Elastic constant C44 and Young's modulus for a set of crystals that contain vanadium

For 12 crystals that contain vanadium, the elastic constant C44 and Young's modulus below were calculated with MACE-MPA-0 in MACE. The mean atomic mass needs no calculation of the crystal. The formula gives it.

```
crystal    structure  mean atomic mass (u)  C44 (GPa)  Young's modulus (GPa)
ZrVH4           R-3m                 24.37      43.16                  127.3
VAlN2          P-4m2                 26.48      48.58                  115.5
VAl3          I4/mmm                 32.97     100.34                  197.4
SrCaVO4         I4mm                 34.66      58.91                  143.9
TaV3C4         Pm-3m                 47.73     143.93                  463.4
ZrHfV2N4      P4/mmm                 53.45      82.18                  268.3
HfV2SiC2        P3m1                 55.41      75.75                  206.2
Zr2HfVN4        P4mm                 58.49      91.41                  302.5
V2MnCoAs2        R3m                 60.93      51.83                  137.4
TiVGe2        P4/mmm                 61.02      20.33                  126.1
V6AuSi          Pm-3                 66.34      59.65                  165.4
Ta2VN3            P3                 75.81      86.45                  254.4
```

As a tendency, the Young's modulus is higher where the elastic constant C44 is higher. An exception: VAl3 has a higher elastic constant C44 than ZrHfV2N4 (100.34 GPa against 82.18 GPa), and still its Young's modulus of 197.4 GPa is lower than that of ZrHfV2N4, 268.3 GPa. The highest elastic constant C44 belongs to TaV3C4, at 143.93 GPa, and the lowest elastic constant C44 to TiVGe2, at 20.33 GPa.